Table below has 18 films that contain zinc. Columns: band gap, ionisation energy and electron affinity. All values calculated with HSE06@PBE in GPAW. Before these runs, all structures were relaxed with r2SCAN.

| crystal | crystal structure | film | band gap (eV) | ionisation energy (eV) | electron affinity (eV) |
|---|---|---|---|---|---|
| ZnS(11-20) | wurtzite | 3.8 Å | 4.313 | 7.164 | 2.85 |
| MgZn4S5(100) | Imm2 | 3.8 Å | 4.137 | 7.064 | 2.93 |
| ZnSnO3(0001) | R-3 | 18.7 Å | 3.527 | 8.190 | 4.66 |
| Zn2CdS3(110) | Cmc2_1 | 5.8 Å | 3.394 | 6.806 | 3.41 |
| Zn2BeSeS2(11-20) | P3m1 | 5.6 Å | 3.217 | 6.673 | 3.46 |
| ZnO(10-10) | wurtzite | 5.7 Å | 2.994 | 7.313 | 4.32 |
| Zn2TeSe(11-20) | P3m1 | 6.3 Å | 2.943 | 6.180 | 3.24 |
| ZnBeCdSe3(11-20) | P3m1 | 5.9 Å | 2.907 | 6.405 | 3.50 |
| ZnSe(110) | zinc blende | 8.0 Å | 2.869 | 6.381 | 3.51 |
| MgZn2Se3(010) | Imm2 | 18.3 Å | 2.860 | 6.685 | 3.82 |
| ZnCd2Te3(100) | Imm2 | 4.5 Å | 2.809 | 5.848 | 3.04 |
| MgZn2Te3(11-20) | P3m1 | 8.7 Å | 2.796 | 5.893 | 3.10 |
| ZnCdTe2(11-20) | P3m1 | 8.8 Å | 2.495 | 5.842 | 3.35 |
| ZnCd2TeSe2(11-20) | P3m1 | 8.8 Å | 2.164 | 6.073 | 3.91 |
| Zn2BeTeS2(010) | Imm2 | 5.9 Å | 1.749 | 5.389 | 3.64 |
| ZnSiP2(110) | I-42d | 9.5 Å | 1.704 | 6.066 | 4.36 |
| Ca2ZnN2(100) | I4/mmm | 3.6 Å | 1.253 | 2.695 | 1.44 |
| ZnSb(001) | Pbca | 8.1 Å | 1.037 | 4.971 | 3.93 |

Largest value of band gap is for ZnS(11-20) (4.313 eV). Smallest is for ZnSb(001) (1.037 eV). Band gap and ionisation energy tend to rise together here. There are exceptions. Compare Zn2TeSe(11-20) and MgZn2Se3(010). Zn2TeSe(11-20) has the larger band gap, 2.943 eV against 2.860 eV. But its ionisation energy is lower, 6.180 eV against 6.685 eV. Of these crystals, 5 contain sulfur. Their band gaps average 3.362 eV, against 2.489 eV for the others.